I calculated the density and volume per atom of 10 crystals of space group R-3m with PBE in VASP and list the results in the table below. The mean atomic mass in the table is not a result of the calculations but follows directly from each formula.

| crystal | density (g/cm³) | mean atomic mass (u) | volume per atom (Å³) |
|---|---|---|---|
| SbBr2 | 4.18 | 93.86 | 37.31 |
| Sr2TeSe | 4.59 | 95.45 | 34.55 |
| InTe2Cl | 5.62 | 101.37 | 29.95 |
| SnBi2O | 9.44 | 138.17 | 24.29 |
| Al3Se2 | 3.93 | 47.78 | 20.19 |
| YSi6 | 3.58 | 36.77 | 17.05 |
| Be3CdS2 | 3.72 | 33.93 | 15.13 |
| Mn2SbN3 | 5.33 | 45.61 | 14.21 |
| Al3Si2N3 | 3.02 | 22.39 | 12.32 |
| Si2B3 | 3.22 | 17.72 | 9.15 |

I observe a tendency for the mean atomic mass to increase along with the density, with some exceptions. An exception is found for Mn2SbN3 and SbBr2: the density of Mn2SbN3 is higher (5.33 g/cm³ against 4.18 g/cm³), yet its mean atomic mass is lower (45.61 u against 93.86 u). The lower density of SbBr2 compared with Mn2SbN3 comes from its larger volume per atom, 37.31 Å³ against 14.21 Å³. Density equals the mean atomic mass over the volume per atom, so the extra room outweighs the heavier atoms of SbBr2. The 3 crystals that contain silicon have a mean density of 3.27 g/cm³, against 5.26 g/cm³ for the rest.